### Results for crystals that contain platinum: bulk modulus and minimum optical phonon frequency

For 9 crystals that contain platinum, the following table gives the bulk modulus and minimum optical phonon frequency as calculated with PET-OMat-S in UPET.

```
crystal      structure  bulk modulus (GPa)  min. optical phonon at Γ (cm⁻¹)
TiPtRuW           P4mm              208.48                             93.7
AlCuPt            P3m1              143.67                             87.0
CoPtSi2             Pm              182.87                             69.7
Ga2PtRu         P4/mmm              182.32                             65.4
MnCoPt2           P3m1              169.18                             42.1
ZnIn3Pt2           R3m               88.28                             41.9
Pt2RuMo3Si3       P3m1              191.64                             40.2
PtRu4            P-3m1              280.47                             30.7
Al9Pt2          P2_1/c              109.65                            -27.0
```

TiPtRuW has the highest minimum optical phonon frequency in the table, 93.7 cm⁻¹, and Al9Pt2 has the lowest, -27.0 cm⁻¹. Across the table, the bulk modulus gives no clear indication of the minimum optical phonon frequency. We give imaginary frequencies with a negative sign in the table. A structure with such a frequency is not stable in the form shown.